Crystals with the rutile structure: calculated lattice parameters a

The lattice parameters a of 6 crystals with the rutile structure are listed below. They were computed with VASP, using optB86b-vdW. The mean atomic mass is not a result of the calculations. It follows from the formula.

| crystal | a (Å) | mean atomic mass (u) |
|---|---|---|
| PbO2 | 5.04 | 80 |
| SnO2 | 4.79 | 50 |
| TiS2 | 5.86 | 37 |
| GeO2 | 4.47 | 35 |
| TiO2 | 4.62 | 27 |
| SiO2 | 4.21 | 20 |

At the top of the range in lattice parameter a stands TiS2, with 5.86 Å. At the bottom stands SiO2, with 4.21 Å. Most crystals with a larger lattice parameter a also have a higher mean atomic mass. The rule is not strict. The tendency fails for TiS2 and PbO2. Of the two, TiS2 has the larger lattice parameter a, with 5.86 Å against 5.04 Å. But the mean atomic mass of TiS2 is lower: 37 u against 80 u.